Below are minimum direct gaps of 9 crystals of three elements. None of the values is measured. They were computed in VASP 6.6.1 with HSEsol. All crystal structures come from an earlier relaxation with PBE+D3(BJ). The mean atomic mass column needs no calculation. The formula alone fixes it.

```json
[
  {"crystal": "Ga2TeSe", "structure": "P3m1", "mean atomic mass (u)": 86.50, "minimum direct gap (eV)": 0.88},
  {"crystal": "GeSn2Se6", "structure": "P-31m", "mean atomic mass (u)": 87.10, "minimum direct gap (eV)": 1.03},
  {"crystal": "Sn3Se4S2", "structure": "Cm", "mean atomic mass (u)": 81.79, "minimum direct gap (eV)": 1.28},
  {"crystal": "Zr4SeS7", "structure": "Pm", "mean atomic mass (u)": 55.69, "minimum direct gap (eV)": 1.37},
  {"crystal": "CuTe2Br", "structure": "P2_1/c", "mean atomic mass (u)": 99.66, "minimum direct gap (eV)": 1.40},
  {"crystal": "Ga4Se3S", "structure": "P3m1", "mean atomic mass (u)": 68.48, "minimum direct gap (eV)": 1.68},
  {"crystal": "Mo2SeS3", "structure": "P3m1", "mean atomic mass (u)": 61.18, "minimum direct gap (eV)": 1.90},
  {"crystal": "WMo3S8", "structure": "P-6m2", "mean atomic mass (u)": 60.68, "minimum direct gap (eV)": 2.06},
  {"crystal": "AlB5N6", "structure": "P-6m2", "mean atomic mass (u)": 13.76, "minimum direct gap (eV)": 4.00}
]
```

Sorting by mean atomic mass roughly reverses the order by minimum direct gap. The crystals with a higher mean atomic mass mostly show a smaller minimum direct gap. Compare CuTe2Br with Ga2TeSe. The mean atomic mass of CuTe2Br is higher, at 99.66 u against 86.50 u. The minimum direct gap of CuTe2Br is larger, at 1.40 eV against 0.88 eV. This breaks the trend. Another departure involves Ga4Se3S and Zr4SeS7. With 68.48 u, Ga4Se3S exceeds the 55.69 u of Zr4SeS7 in mean atomic mass. The minimum direct gap of Ga4Se3S still does not follow. At 1.68 eV, it is larger than the 1.37 eV of Zr4SeS7. Mean minimum direct gap: 1.36 eV for the 6 crystals that contain selenium, 2.49 eV for all others.